Crystals that contain magnesium, band gap and formation energy

For 16 crystals that contain magnesium, we calculated the band gap and formation energy with r2SCAN, using GPAW 26.7.0. The results are collected in the following table. Unlike the other columns, the mean atomic mass is simply worked out from the formula.

```
crystal      structure  mean atomic mass (u)  band gap (eV)  formation energy (eV/atom)
Mg3HgS4           P3m1                 50.22          1.771                      −1.314
MgCl2           Pna2_1                 31.74          5.977                      −2.063
Mg3Zn2CdS6          Pm                 42.37          2.725                      −1.288
Mg2SiGeP4          I-4                 34.15          1.735                      −0.468
Mg2Co3Ni3C2       P4mm                 42.55          0.000                      −0.024
Mg2SiH2O5         Imm2                 15.87          5.099                      −2.394
MgB2C2            Pnnm                 13.99          1.590                      −0.263
MgCuSb        P6_3/mmc                 69.87          0.000                      −0.160
MgTe2             Pa-3                 93.17          1.381                      −0.716
Mg5HgO6         P4/mmm                 34.84          0.000                      −2.393
BaMg2         P6_3/mmc                 61.98          0.000                      −0.090
Mg5PbTeSe4S         Cm                 67.02          1.845                      −1.211
Mg3Zn5Te8           Pm                 88.79          2.081                      −0.741
MgZnO2             R3m                 30.42          2.219                      −2.227
Mg4SiGe         P4/mmm                 32.99          0.321                      −0.274
MgGe2O5            P-1                 31.20          3.417                      −2.110
```

The highest formation energy in the table belongs to Mg2Co3Ni3C2, with −0.024 eV/atom, and the lowest to Mg2SiH2O5, with −2.394 eV/atom. In most cases, the crystal with the higher formation energy has the smaller band gap. This does not hold for Mg3Zn5Te8 and Mg5HgO6. The formation energy of Mg3Zn5Te8 is higher (−0.741 eV/atom against −2.393 eV/atom), but its band gap of 2.081 eV is larger than the 0.000 eV of Mg5HgO6.